Each of the 12 films with (010) faces in the table has its density of states near the Fermi level, work function and surface energy listed, as calculated with PBEsol in Quantum ESPRESSO.

```
crystal          crystal structure    film  DOS within 0.2 eV of the Fermi level (states/eV per atom)  work function (eV)  surface energy (J/m²)
RuWO4(010)                    Cmmm   6.8 Å                                                      0.548               5.501                    1.2
ScCu(010)                     Cmcm  14.8 Å                                                      0.893               3.519                    1.3
PtSi(010)                     Pnma   9.0 Å                                                      0.335               5.037                    1.7
TiAl2CoNi2(010)               Amm2   8.3 Å                                                      0.573               4.663                    1.9
NbWSi4(010)                 P2_1/m   4.6 Å                                                      0.787               4.285                    2.3
Co4SiGe(010)                P2_1/m   7.4 Å                                                      1.054               4.916                    2.4
Fe3Co(010)                    Cmmm   7.9 Å                                                      0.887               5.025                    2.7
NbW(010)                      Cmme   4.5 Å                                                      1.238               4.587                    3.0
TaNb2N3(010)                  Amm2   5.9 Å                                                      0.578               4.182                    3.2
VCoSi(010)                    Pnma   8.8 Å                                                      1.196               4.800                    3.3
Ta2NbN3(010)                  Amm2   7.3 Å                                                      0.543               4.352                    3.4
Ta3B4(010)                    Immm   8.2 Å                                                      0.479               4.673                    4.1
```

The highest surface energy in the table belongs to Ta3B4(010), at 4.1 J/m². At the other end is RuWO4(010), with 1.2 J/m². For these crystals, the work function and the surface energy show no evident connection.